Minimum direct gaps for crystals that contain lithium

Calculated values of minimum direct gaps are reported here for 12 crystals that contain lithium. They were obtained with VASP at the r2SCAN level. The atomic positions and cell parameters used were those obtained from a previous PBE relaxation. The mean atomic mass requires no calculation, being determined by the composition of each crystal.

```
crystal	mean atomic mass (u)	minimum direct gap (eV)
Li2CO3 (C2/m)	12.31	5.3
LiYZrHfO6 (I-4)	46.16	4.6
RbLiNb2O6 (R3)	37.42	4.4
NaLiO (half-Heusler)	15.31	3.6
K3LiCr2O8 (P-3m1)	25.44	3.0
Li2AgF3 (C2/m)	29.79	2.7
Li3VTe4O12 (P1)	38.71	2.1
LiRhO2 (Fd-3m)	35.46	1.8
LiAuO2 (C2/c)	58.98	1.7
Li2ZnCdP2 (P-4m2)	42.27	1.4
LiAlIr4O8 (F-43m)	66.49	1.4
LiAuS2 (C2/c)	67.01	0.8
```

The values of minimum direct gap span the interval between 0.8 eV, for LiAuS2, and 5.3 eV, for Li2CO3. There is a general tendency for the mean atomic mass to decrease as the minimum direct gap increases. LiYZrHfO6 and Li2AgF3 provide a counterexample. The minimum direct gap of LiYZrHfO6 is larger (4.6 eV against 2.7 eV), but the mean atomic mass of LiYZrHfO6 is higher (46.16 u against 29.79 u).